The table below lists the elastic constant C12 and linear thermal expansion coefficient at 300 K of 7 crystals with the cubic Laves structure, which I calculated with PBEsol in Quantum ESPRESSO.

```
crystal  C12 (GPa)  linear thermal expansion at 300 K (×10⁻⁶/K)
SrAl2        26.56                                           18
CaAl2        29.70                                           16
YAl2         35.23                                           11
MgCu2        83.52                                           15
CaPd2        88.14                                           12
LaIr2       157.03                                            8
TaV2        179.70                                            6
```

On the whole, the linear thermal expansion coefficient at 300 K is smaller where the elastic constant C12 is higher. MgCu2 and YAl2 go against this. MgCu2 has the higher elastic constant C12 of the two, 83.52 GPa compared with 35.23 GPa, but its linear thermal expansion coefficient at 300 K, 15 ×10⁻⁶/K, is larger than the 11 ×10⁻⁶/K of YAl2. I get the highest elastic constant C12 for TaV2, at 179.70 GPa, and the lowest elastic constant C12 for SrAl2, at 26.56 GPa.